None of the values in this table are measured. The volume per atom and density of these 9 crystals of two elements come from SCAN calculations carried out in ABACUS 3.10.1. One column is not a result of the calculations at all: the mean atomic mass is given by the formula.

| crystal | structure | volume per atom (Å³) | mean atomic mass (u) | density (g/cm³) |
|---|---|---|---|---|
| LiF | rock salt | 7.76 | 12.97 | 2.77 |
| SiO2 | R32 | 16.48 | 20.03 | 2.02 |
| NaCl | rock salt | 21.81 | 29.22 | 2.22 |
| ZnS | wurtzite | 19.59 | 48.72 | 4.13 |
| MnSe | zinc blende | 26.22 | 66.95 | 4.24 |
| InP | zinc blende | 25.53 | 72.90 | 4.74 |
| CuI | zinc blende | 26.78 | 95.22 | 5.90 |
| GaSb | zinc blende | 27.28 | 95.74 | 5.83 |
| CdTe | zinc blende | 34.25 | 120.00 | 5.82 |

In most cases, going to a crystal with a higher mean atomic mass also brings a larger volume per atom. A counterexample is ZnS, which has a higher mean atomic mass than NaCl (48.72 u against 29.22 u) and still a volume per atom that is smaller (19.59 Å³ against 21.81 Å³). The largest volume per atom in the table belongs to CdTe, at 34.25 Å³, and the smallest to LiF, at 7.76 Å³.